Calculated minimum direct gaps of crystals that contain cadmium

Calculated values of the minimum direct gaps for 13 crystals that contain cadmium are summarized below. The calculations used WC as implemented in SIESTA. All structures used here were relaxed beforehand with r2SCAN. The column for the mean atomic mass is derived from the formula rather than from the calculations. Whether each of these crystals can actually be made is not shown by such calculations. Some of them are known only on paper.

\begin{tabular}{lrrr}
\hline
crystal & structure & mean atomic mass (u) & minimum direct gap (eV) \\
\hline
Mg2ZnCd3S6 & P2/m & 54 & 0.87 \\
MgCd2S3 & Pmn2\_1 & 58 & 1.57 \\
Mg2Cd6Se5S3 & Cm & 76 & 1.00 \\
CdTiO3 & I4/mcm & 42 & 1.77 \\
LaCdPO & R-3m & 75 & 1.49 \\
Al4CdO7 & C2/c & 28 & 3.09 \\
MgZn2CdS4 & P3m1 & 49 & 1.71 \\
Cd6TeS5 & C2 & 80 & 0.84 \\
Cd2Pb3Se5 & C2/m & 124 & 1.16 \\
Cd5Te3Se2 & Cm & 110 & 0.46 \\
Zn2Cd3Se5 & R3m & 86 & 0.63 \\
MgZn2CdSi2O8 & C2 & 32 & 2.71 \\
HfCdO3 & I4/mcm & 68 & 1.23 \\
\hline
\end{tabular}

- The minimum direct gap and the mean atomic mass broadly move in opposite directions: a larger minimum direct gap usually goes with a lower mean atomic mass.
- LaCdPO runs against this trend. Its minimum direct gap is larger than that of Mg2ZnCd3S6 (1.49 eV against 0.87 eV), yet its mean atomic mass is higher (75 u against 54 u).
- Averaged over the 5 crystals that contain oxygen, the minimum direct gap is 2.06 eV. For the remaining crystals, the average is 1.03 eV.